**Calculated minimum direct gap and lattice parameter a for a set of crystals of space group R3m that contain carbon**

For 6 crystals of space group R3m that contain carbon, the minimum direct gap and lattice parameter a listed in the table are results of calculations carried out with VASP at the TPSS level.

```
crystal  minimum direct gap (eV)  a (Å)
SnC                        0.575   3.59
HfSiC2                     1.249   3.30
TiSiC2                     1.376   3.19
GeC                        2.929   3.27
SiC3                       3.081   2.84
SiC                        3.204   3.08
```

Of the crystals in the table, SnC has the largest lattice parameter a, at 3.59 Å, while SiC3 has the smallest, at 2.84 Å. In most of these crystals a larger lattice parameter a is matched by a smaller minimum direct gap, although this holds as a tendency rather than a rule. One departure from the trend concerns GeC and TiSiC2. Although the lattice parameter a of GeC is larger, at 3.27 Å compared with 3.19 Å, its minimum direct gap is larger, 2.929 eV against 1.376 eV. The lattice parameter a climbs at each step through SiC 3.08 Å, GeC 3.27 Å, SnC 3.59 Å, a series in which only one element moves down its group.